## Band gap, ionisation energy and electron affinity across films with (11-20) faces

The table below gives band gap, ionisation energy and electron affinity for 10 films with (11-20) faces, all calculated with optB88-vdW using CP2K. All structures come from an earlier relaxation with PBEsol.

| crystal | crystal structure | film | band gap (eV) | ionisation energy (eV) | electron affinity (eV) |
|---|---|---|---|---|---|
| BaCaF4(11-20) | R-3m | 4.1 Å | 5.9 | 7.1 | 1.284 |
| LiNbO3(11-20) | R3c | 7.7 Å | 2.9 | 7.4 | 4.504 |
| LaYO3(11-20) | P3m1 | 3.8 Å | 2.8 | 4.6 | 1.821 |
| Zn5SeS4(11-20) | R3m | 7.7 Å | 2.4 | 6.2 | 3.817 |
| Ga3In2As5(11-20) | R3m | 4.1 Å | 1.5 | 5.2 | 3.649 |
| Al2GaP3(11-20) | P3m1 | 7.7 Å | 1.4 | 5.8 | 4.378 |
| AlTlAsP(11-20) | P3m1 | 8.2 Å | 1.2 | 5.5 | 4.360 |
| ScAlN2(11-20) | R-3m | 9.1 Å | 1.0 | 4.1 | 3.112 |
| Al2SbAs(11-20) | R3m | 12.6 Å | 0.8 | 5.2 | 4.382 |
| TlBiTeSe(11-20) | R3m | 6.6 Å | 0.2 | 4.5 | 4.301 |

Of all entries, BaCaF4(11-20) has the largest band gap, at 5.9 eV, and TlBiTeSe(11-20) has the smallest, at 0.2 eV. On the whole, band gap rises with ionisation energy in this table, with some exceptions. One case against the trend: for Al2GaP3(11-20) the ionisation energy is 5.8 eV and the band gap is 1.4 eV, for LaYO3(11-20) the ionisation energy is 4.6 eV and the band gap is 2.8 eV. The higher ionisation energy here comes with the smaller band gap.